For 9 crystals that contain nickel I computed the transverse speed of sound, longitudinal speed of sound and density with EAM. The calculations were carried out in LAMMPS, and the table summarizes the results.

| crystal | structure | transverse speed of sound (km/s) | longitudinal speed of sound (km/s) | density (g/cm³) |
|---|---|---|---|---|
| FeNiPt2 | Pmmm | 1.83 | 4.2 | 16.47 |
| Fe3CoNi5Pt3 | Pmm2 | 2.05 | 4.5 | 13.12 |
| FeNiCuPd | Pmm2 | 2.10 | 4.6 | 9.44 |
| CoNiPd2 | Cmmm | 2.32 | 4.9 | 10.43 |
| Fe3CoNi5Pd3 | Pmm2 | 2.34 | 4.8 | 9.48 |
| Fe2Ni3 | Immm | 2.61 | 5.1 | 8.52 |
| FeCo3Ni4 | P2/m | 2.81 | 5.5 | 8.77 |
| Ni5Cu | Cm | 2.86 | 5.3 | 8.85 |
| Al2CoNi | P2_1 | 3.51 | 6.7 | 6.08 |

At 16.47 g/cm³, the density of FeNiPt2 is the highest in the table. The lowest density, 6.08 g/cm³, belongs to Al2CoNi. Crystals with a higher transverse speed of sound tend to have a lower density, although the trend is not strict. This does not hold for Ni5Cu and Fe2Ni3. Although Ni5Cu has the higher transverse speed of sound (2.86 km/s against 2.61 km/s), its density (8.85 g/cm³) is higher than that of Fe2Ni3 (8.52 g/cm³).